Computed mean nearest-neighbour distance and formation energy across crystals that contain niobium

The table below lists the mean nearest-neighbour distance and formation energy of 9 crystals that contain niobium, all calculated with r2SCAN+D3(BJ) in VASP.

| crystal | mean nearest-neighbour distance (Å) | formation energy (eV/atom) |
|---|---|---|
| TaNbS4 (P-3m1) | 2.47 | −1.26 |
| NbS2 (CdI2 type) | 2.47 | −1.24 |
| NbSe2 (P6_3/mmc) | 2.60 | −0.99 |
| NbSeS (P-3m1) | 2.53 | −1.12 |
| Nb3MoSeS7 (P3m1) | 2.46 | −1.17 |
| NbWTe2Se2 (P3m1) | 2.63 | −0.52 |
| TaNb3S8 (R3m) | 2.45 | −1.27 |
| Ta3NbS8 (Imm2) | 2.46 | −1.27 |
| Nb2WS6 (P-6m2) | 2.45 | −1.15 |

On the whole, the mean nearest-neighbour distance and the formation energy go up together: a larger mean nearest-neighbour distance tends to come with a higher formation energy. The trend breaks for TaNbS4 and Nb2WS6. TaNbS4 has a mean nearest-neighbour distance of 2.47 Å and Nb2WS6 one of 2.45 Å, yet the formation energy is −1.26 eV/atom for TaNbS4 and −1.15 eV/atom for Nb2WS6, so lower for TaNbS4.